## Calculated minimum direct gap and electron affinity of single layers that contain selenium

The table lists the minimum direct gap and electron affinity of 17 single layers that contain selenium, calculated with r2SCAN+rVV10 in VASP. The geometries come from a prior relaxation with r2SCAN+D3(BJ).

```
crystal      minimum direct gap (eV)  electron affinity (eV)
GeSnSe4                        0.681                    5.61
HfTiSe2S2                      0.420                    5.47
ZrHfSe3S                       0.951                    5.20
ZrHf3Se3S5                     1.143                    5.18
ZrHfSe4                        0.872                    5.10
ZrHf2Se6                       0.978                    5.04
ZrHf3Se8                       0.924                    5.02
Sb2Se3                         1.031                    4.82
ZrSe3                          1.005                    4.78
Bi2Sb2Te5Se                    1.158                    4.44
In2SeS                         2.230                    4.27
MoSeS                          1.688                    4.13
MoSe2                          1.574                    4.00
AgSbP2Se6                      1.768                    3.99
W2SeS3                         1.896                    3.85
InSe                           2.401                    3.64
GaSe                           2.641                    3.53
```

The minimum direct gap is largest for GaSe, at 2.641 eV, and smallest for HfTiSe2S2, at 0.420 eV. The minimum direct gap is usually smaller where the electron affinity is larger. Compared with ZrHf3Se8, ZrHf3Se3S5 has a larger electron affinity (5.18 eV versus 5.02 eV) and yet a larger minimum direct gap (1.143 eV versus 0.924 eV). The mean minimum direct gap is 0.881 eV among the 6 crystals that contain hafnium and 1.643 eV among the rest.